## Worked example with crystals of space group P3m1: density and basal-plane lattice thermal conductivity at 300 K

Below you will find 10 crystals of space group P3m1. Their density and basal-plane lattice thermal conductivity at 300 K were calculated with PBEsol, and VASP was the program used. Keep in mind that the mean atomic mass needs no calculation of this kind, since the formula already fixes it.

| crystal | density (g/cm³) | mean atomic mass (u) | basal-plane lattice thermal conductivity at 300 K (W/(m K)) |
|---|---|---|---|
| MgCdHgTe3 | 5.851 | 120.02 | 2.19 |
| AlIn3Sb4 | 5.359 | 107.31 | 9.45 |
| AlGa2Sb2P | 4.707 | 73.49 | 19.93 |
| Zn2CdS3 | 4.473 | 56.56 | 11.03 |
| MgCd2O3 | 5.543 | 49.52 | 15.00 |
| SrMg2AsP | 3.397 | 48.43 | 6.45 |
| GaAlP2 | 3.247 | 39.66 | 52.77 |
| Zn2BeS3 | 3.720 | 39.33 | 24.41 |
| Al3Ga2InN6 | 5.021 | 34.94 | 116.46 |
| Al2BP3 | 2.501 | 26.28 | 28.96 |

The highest basal-plane lattice thermal conductivity at 300 K belongs to Al3Ga2InN6, at 116.46 W/(m K). At the other end sits MgCdHgTe3, whose basal-plane lattice thermal conductivity at 300 K of 2.19 W/(m K) is the lowest in the table. Next, compare mean atomic mass and basal-plane lattice thermal conductivity at 300 K. In this table, a higher mean atomic mass usually goes along with a lower basal-plane lattice thermal conductivity at 300 K. Looking closely, AlGa2Sb2P and SrMg2AsP do not fit the pattern. The mean atomic mass is 73.49 u for AlGa2Sb2P and 48.43 u for SrMg2AsP, while the basal-plane lattice thermal conductivity at 300 K is 19.93 W/(m K) for AlGa2Sb2P and 6.45 W/(m K) for SrMg2AsP, so the basal-plane lattice thermal conductivity at 300 K of AlGa2Sb2P is higher. Here is another way to group the data. Taking only the 3 crystals that contain gallium, the mean basal-plane lattice thermal conductivity at 300 K is 63.05 W/(m K). All the others give 13.93 W/(m K).